# Sheets that contain selenium compared by ionisation energy, electron affinity and minimum direct gap

Using GPAW and PBEsol, the ionisation energy, electron affinity and minimum direct gap were calculated for 9 sheets that contain selenium, as listed in the table below. Before these calculations, all structures had been relaxed with PBE+D3(BJ).

| crystal | form | ionisation energy (eV) | electron affinity (eV) | minimum direct gap (eV) |
|---|---|---|---|---|
| Al2SeS | single layer | 6.035 | 4.061 | 2.6 |
| Sc2CdSe4 | parallel, Se over Sc | 5.564 | 4.306 | 1.4 |
| InSe | turned 180°, Se over In | 5.510 | 4.463 | 1.1 |
| Bi2TeSe2 | 2 layers | 5.353 | 4.662 | 0.7 |
| PtSe2 | 2 layers | 4.840 | 4.664 | 0.8 |
| PtSnSe4 | 2 layers | 5.326 | 4.717 | 0.9 |
| BiSbTeSe2 | 3 layers | 5.264 | 4.835 | 0.4 |
| Zr2HfSe6 | single layer | 5.529 | 5.183 | 0.5 |
| Hf2Se3S | single layer | 5.582 | 5.193 | 0.5 |

The largest minimum direct gap belongs to Al2SeS, and the smallest to BiSbTeSe2. The minimum direct gap mostly falls as the electron affinity rises. PtSnSe4 and Bi2TeSe2 go against this: PtSnSe4 has an electron affinity of 4.717 eV and Bi2TeSe2 one of 4.662 eV, but the minimum direct gap is 0.9 eV for PtSnSe4 and 0.7 eV for Bi2TeSe2, so that of PtSnSe4 is larger.